The values in the table below are the volume per atom and density of 13 crystals of space group Fd-3m, calculated with PBEsol using VASP.

\begin{tabular}{lrr}
\hline
crystal & volume per atom (Å³) & density (g/cm³) \\
\hline
Zr4Ru2N & 16.46 & 8.4 \\
InCd & 23.85 & 7.9 \\
Cd2Re2O7 & 12.30 & 8.7 \\
RbRe2O6 & 14.93 & 6.8 \\
Lu2Pb2O7 & 13.14 & 10.1 \\
Mn2Re2O7 & 11.45 & 7.8 \\
NaAlO2 & 15.80 & 2.2 \\
MnS2 & 16.98 & 3.9 \\
Cu3O4 & 9.88 & 6.1 \\
AgNbO3 & 14.27 & 5.8 \\
VAgO3 & 11.95 & 5.7 \\
CoRh & 12.26 & 11.0 \\
Co3N4 & 8.50 & 6.5 \\
\hline
\end{tabular}

As far as this table goes, the density shows no clear dependence on the volume per atom. Density is the mean atomic mass divided by the volume per atom. With the mass in u and the volume in Å³, multiplying by 1.6605 gives the density in g/cm³. The largest volume per atom belongs to InCd and the smallest volume per atom belongs to Co3N4, with values of 23.85 Å³ and 8.50 Å³.